Computed volume per atom and formation energy of selected crystals of space group P2/m

Here we collect calculated volume per atom and formation energy for 9 crystals of space group P2/m. The calculations used PBEsol and were run in VASP.

```
crystal,volume per atom (Å³),formation energy (eV/atom)
Ti3WO8,10.59,-2.8388
HfTiTaNbN4,10.44,-1.5701
NaZnO4,10.70,-0.7869
ZrTa5C6,11.21,-0.7314
MgGaTe2I,31.33,-0.3744
AlSbP2Cl2,21.96,-0.3217
Au3Pd2Si3Sb2,18.19,-0.0731
AlMo,15.21,-0.0442
Cr7W,11.81,0.0670
```

Looking at the formation energy column, the largest value is 0.0670 eV/atom for Cr7W and the smallest is -2.8388 eV/atom for Ti3WO8. Crystals with a higher formation energy mostly have a larger volume per atom as well, though this is a tendency and not a strict rule. Cr7W and MgGaTe2I go against this trend. Cr7W has the higher formation energy of the two (0.0670 eV/atom against -0.3744 eV/atom), yet its volume per atom (11.81 Å³) is smaller than that of MgGaTe2I (31.33 Å³). These results do not establish that every crystal listed can be made. Some exist only as computed structures.